### Calculated effective hole mass and band gap of crystals that contain zinc

With VASP, the effective hole mass and band gap were computed at the PBEsol level for 15 crystals that contain zinc, which are collected in the following table.

<table>
<tr><th>crystal</th><th>structure</th><th>hole mass (mₑ)</th><th>band gap (eV)</th></tr>
<tr><td>ZnCd3Te4</td><td>Cm</td><td>0.179</td><td>0.7</td></tr>
<tr><td>Zn2AlCuTe4</td><td>Ama2</td><td>0.204</td><td>0.6</td></tr>
<tr><td>Zn3Cd5Se7S</td><td>R3m</td><td>0.223</td><td>0.5</td></tr>
<tr><td>ZnHgSnSe3S</td><td>P1</td><td>0.238</td><td>0.7</td></tr>
<tr><td>MgZn5Te6</td><td>R3</td><td>0.247</td><td>1.3</td></tr>
<tr><td>Zn3HgSeS3</td><td>R3m</td><td>0.267</td><td>1.0</td></tr>
<tr><td>Zn3BeSe4</td><td>R3m</td><td>0.277</td><td>1.6</td></tr>
<tr><td>Zn3CdSeS3</td><td>Amm2</td><td>0.324</td><td>1.0</td></tr>
<tr><td>MgZn2Se2S</td><td>Cmc2_1</td><td>0.394</td><td>2.0</td></tr>
<tr><td>MgZn3W4N8</td><td>C2/m</td><td>0.577</td><td>0.3</td></tr>
<tr><td>ZnH4SN2</td><td>P2_1</td><td>0.668</td><td>3.1</td></tr>
<tr><td>ZnGa6SiN8</td><td>Pm</td><td>0.818</td><td>1.6</td></tr>
<tr><td>KZnInH6</td><td>P-6m2</td><td>0.982</td><td>1.2</td></tr>
<tr><td>MgZnAl4O8</td><td>F-43m</td><td>1.074</td><td>4.4</td></tr>
<tr><td>Mg5ZnO6</td><td>Cm</td><td>2.507</td><td>2.6</td></tr>
</table>

A tendency is seen for the effective hole mass to be larger where the band gap is larger. An exception to this tendency is MgZn5Te6: its band gap is larger than that of MgZn3W4N8 (1.3 eV against 0.3 eV), yet its effective hole mass is smaller (0.247 mₑ against 0.577 mₑ).

Calculated band gaps from PBEsol usually fall below the measured ones.